## Crystals of space group P-42_1m that contain oxygen: lattice parameter c and elastic constant C33

I ran MACE-MPA-0 calculations in MACE for 15 crystals of space group P-42_1m that contain oxygen, and the table collects their lattice parameter c and elastic constant C33.

| crystal | c (Å) | C33 (GPa) |
|---|---|---|
| RuPbO4 | 6.6791 | 219.5 |
| La2Si3N4O3 | 5.1252 | 236.2 |
| Y2Si3N4O3 | 4.9169 | 287.4 |
| TiRuO4 | 5.9122 | 299.4 |
| TiNbO4 | 6.0258 | 300.6 |
| TiTaO4 | 6.0546 | 313.7 |
| Lu2Si3N4O3 | 4.8490 | 317.4 |
| HfNbO4 | 6.2981 | 322.4 |
| HfVO4 | 6.2053 | 375.1 |
| TiVO4 | 5.9459 | 378.1 |
| HfGeO4 | 6.1564 | 408.2 |
| PtIrO4 | 6.4793 | 452.6 |
| ZrSiO4 | 6.0615 | 505.8 |
| SnSiO4 | 5.9709 | 517.3 |
| SiGeO4 | 5.6092 | 591.7 |

Elastic constant C33 ranges from 219.5 GPa for RuPbO4 up to 591.7 GPa for SiGeO4. Knowing the lattice parameter c of a crystal here tells you little about its elastic constant C33.

The elastic constant C33 along TiVO4 378.1 GPa, TiNbO4 300.6 GPa, TiTaO4 313.7 GPa, where one element moves down its group, goes up at some steps and down at others. Averaged over the 3 crystals that contain nitrogen, the elastic constant C33 is 280.3 GPa, against 390.4 GPa for the rest. With almost equal lattice parameters c, 6.0258 Å for TiNbO4 and 6.0615 Å for ZrSiO4, the two still differ clearly in elastic constant C33: 300.6 GPa against 505.8 GPa.